Calculations with r2SCAN in VASP 6.6.1 gave the work function, mean nearest-neighbour distance and density of states near the Fermi level listed here for 9 films with (110) faces.

```
crystal        crystal structure    film  work function (eV)  mean nearest-neighbour distance (Å)  DOS within 0.2 eV of the Fermi level (states/eV per atom)
WMo(110)               CsCl type  17.8 Å               4.633                               2.7000                                                       0.58
AlRu2W(110)              Heusler  10.7 Å               4.825                               2.5692                                                       0.53
LaSe(110)              rock salt  10.6 Å               2.258                               2.9861                                                       0.75
AlGaNi2(110)             Heusler   6.1 Å               4.819                               2.4375                                                       0.50
NbRh(110)                 P4/mmm   4.0 Å               4.191                               2.6564                                                       1.15
Ta2W2Mo3(110)               C2/m   4.4 Å               4.425                               2.5205                                                       0.91
Si3C(110)                   Imm2  12.9 Å               4.652                               1.8872                                                       0.15
FeSi2(110)              fluorite   9.4 Å               4.817                               2.2894                                                       0.65
NbAlNi2(110)             Heusler   4.2 Å               4.537                               2.4182                                                       0.62
```

The highest density of states near the Fermi level in the table belongs to NbRh(110), at 1.15 states/eV per atom, and the lowest to Si3C(110), at 0.15 states/eV per atom. A higher density of states near the Fermi level is, as a rule, accompanied by a smaller work function. Compare AlRu2W(110) and Si3C(110): the density of states near the Fermi level is 0.53 states/eV per atom for AlRu2W(110) and 0.15 states/eV per atom for Si3C(110), while the work function is 4.825 eV and 4.652 eV. So the crystal with the higher density of states near the Fermi level here has the larger work function.